### Density of states near the Fermi level and mean nearest-neighbour distance of sheets that contain rhenium, calculated values

The table below gives the density of states near the Fermi level and mean nearest-neighbour distance of 7 sheets that contain rhenium, all calculated with PBE+D3(BJ) in GPAW 26.7.0.

| crystal | form | DOS within 0.2 eV of the Fermi level (states/eV per atom) | mean nearest-neighbour distance (Å) |
|---|---|---|---|
| ReWS4 | single layer | 0.5 | 2.3932 |
| ReW2S6 | single layer | 0.5 | 2.4067 |
| ReSeS | single layer | 0.6 | 2.4158 |
| ReMoSe2S2 | single layer | 0.5 | 2.4306 |
| ReMo3Te3S5 | single layer | 0.4 | 2.4682 |
| ReMoTe2S2 | 2 layers | 0.4 | 2.4917 |
| ReMoSe4 | single layer | 0.4 | 2.5155 |

There is a tendency for the mean nearest-neighbour distance to be smaller in crystals whose density of states near the Fermi level is higher. An exception is ReSeS: its density of states near the Fermi level is higher than that of ReWS4 (0.6 states/eV per atom against 0.5 states/eV per atom), yet its mean nearest-neighbour distance is larger (2.4158 Å against 2.3932 Å). The mean nearest-neighbour distance is largest for ReMoSe4 (2.5155 Å) and smallest for ReWS4 (2.3932 Å).